This table contains 12 crystals of space group P-3m1. Their maximum zone-centre phonon frequency without LO shift, elastic constant C33, formation energy and shear modulus were computed with MACE-MPA-0 in MACE. These results do not indicate whether every crystal listed can be made, and some of the crystals exist only on paper.

```
crystal     max. phonon at Γ, no LO shift (cm⁻¹)  C33 (GPa)  formation energy (eV/atom)  shear modulus (GPa)
CuPtSn2                                      198      170.7                      −0.333                 23.5
MgCu2SiSe4                                   326      179.1                      −0.250                 12.4
HfTi2Pb3O9                                   801      214.8                      −2.528                 76.6
Rb4AuRhC4                                   1735      234.6                       0.008                 14.6
Co2IrSi6                                     377      260.9                      −0.477                 47.5
Ba3ZrHf2O9                                   746      269.6                      −3.478                 92.9
BaSr2Hf3O9                                   790      275.0                      −3.523                 96.8
Hf8Al2C3N3                                   519      303.0                      −1.184                119.2
Ti2NbN3                                      551      364.6                      −1.528                143.9
ZrHfVN3                                      460      375.5                      −1.497                113.8
Ta4CN3                                       526      508.2                      −0.905                 99.3
Ti3C2N                                       684      510.1                      −1.196                200.0
```

Values of elastic constant C33 extend from 170.7 GPa, calculated for CuPtSn2, up to 510.1 GPa, calculated for Ti3C2N. A higher shear modulus is in general accompanied by a higher elastic constant C33.

One departure is seen for Hf8Al2C3N3, whose shear modulus of 119.2 GPa is higher than the 99.3 GPa of Ta4CN3, while its elastic constant C33 of 303.0 GPa is lower than the 508.2 GPa of Ta4CN3. A mean elastic constant C33 of 412.3 GPa is found for the 5 crystals that contain nitrogen. The others average 229.2 GPa.